This entry records maximum shift of a host atom, outward shift of the neighbours and defect formation energy of 10 tantalum vacancies. The values were calculated with PET-OMat-S, using UPET.

| crystal | crystal structure | defect | max. shift of a host atom (Å) | mean outward shift of neighbours (Å) | defect formation energy (eV) |
|---|---|---|---|---|---|
| Ta | bcc | Ta vacancy, cell of 31 atoms | 0.117 | -0.12 | 2.62 |
| TaNb3 | Fm-3m | Ta vacancy, cell of 31 atoms | 0.102 | -0.10 | 2.40 |
| TaCo3CuW | R3m | Ta vacancy, cell of 23 atoms | 0.237 | -0.02 | 3.06 |
| Ta6CN2 | P312 | Ta vacancy, cell of 26 atoms | 0.119 | 0.02 | 3.33 |
| TaNb2C3 | P2/m | Ta vacancy, cell of 23 atoms | 0.080 | 0.04 | 4.28 |
| TaN | P-62m | Ta vacancy (3-fold site), cell of 35 atoms | 0.072 | 0.06 | 3.22 |
| Ta2Nb4C3 | Cm | Ta vacancy (site 2 of 2), cell of 26 atoms | 0.086 | 0.08 | 4.32 |
| TaRuN | P4/nmm | Ta vacancy, cell of 23 atoms | 0.233 | 0.08 | 1.57 |
| ZrTaC2 | C2/m | Ta vacancy, cell of 31 atoms | 0.149 | 0.10 | 5.82 |
| YScTa2O8 | P2 | Ta vacancy (site 2 of 2), cell of 23 atoms | 0.742 | 0.33 | 17.18 |

Of the crystals listed, the Ta vacancy in YScTa2O8 had the largest outward shift of the neighbours, 0.33 Å, and the Ta vacancy in Ta the smallest outward shift of the neighbours, -0.12 Å. A tendency showed between outward shift of the neighbours and defect formation energy: the two mostly rose together. Against this tendency, the Ta vacancy in TaRuN had a larger outward shift of the neighbours than the Ta vacancy in Ta6CN2 (0.08 Å and 0.02 Å) but a lower defect formation energy (1.57 eV and 3.33 eV). The defects are neutral, and their energies are for atoms exchanged with the pure elements.